**Films with (001) faces compared by minimum direct gap and electron affinity**

We calculated the minimum direct gap and electron affinity of 11 films with (001) faces with PBE, using ABINIT, and collect the values below.

| crystal | crystal structure | film | minimum direct gap (eV) | electron affinity (eV) |
|---|---|---|---|---|
| MgZnS2(001) | – | 10 Å, Zn at the surface | 1.62 | 5.275 |
| Al2O3(001) | C2/m | 5.5 Å | 2.97 | 3.575 |
| Si(001) | diamond | 5.5 Å, H-capped | 2.04 | 3.371 |
| Sc2AlN3(001) | I4/mmm | 13.1 Å | 0.17 | 2.928 |
| MgS(001) | – | 10 Å, Mg at the surface | 3.21 | 2.691 |
| BaS(001) | rock salt | 16.1 Å | 2.09 | 2.132 |
| CaMgS2(001) | – | 10 Å, Ca at the surface | 2.60 | 1.970 |
| MgO(001) | rock salt | 4.3 Å | 3.33 | 1.964 |
| KI(001) | rock salt | 14.4 Å | 3.91 | 1.831 |
| KBr(001) | rock salt | 6.7 Å | 4.32 | 1.639 |
| Rb2KF3(001) | – | 8 Å, Rb at the surface | 4.79 | 0.738 |

- MgZnS2(001) reaches the largest electron affinity in the table (5.275 eV), while Rb2KF3(001) has the smallest (0.738 eV).
- As the electron affinity grows, the minimum direct gap tends to fall, though not in every case.
- Compare Al2O3(001) and Sc2AlN3(001): the electron affinity is 3.575 eV for Al2O3(001) and 2.928 eV for Sc2AlN3(001), while the minimum direct gap is 2.97 eV and 0.17 eV. Against the tendency, the minimum direct gap of Al2O3(001) is larger.
- MgS(001) and CaMgS2(001) do not follow the tendency either. MgS(001) reaches the larger electron affinity of the two (2.691 eV against 1.970 eV), yet its minimum direct gap (3.21 eV) is larger than that of CaMgS2(001) (2.60 eV).
- Among the 3 crystals that contain potassium, the electron affinity averages 1.403 eV. Outside this group the average is 2.988 eV.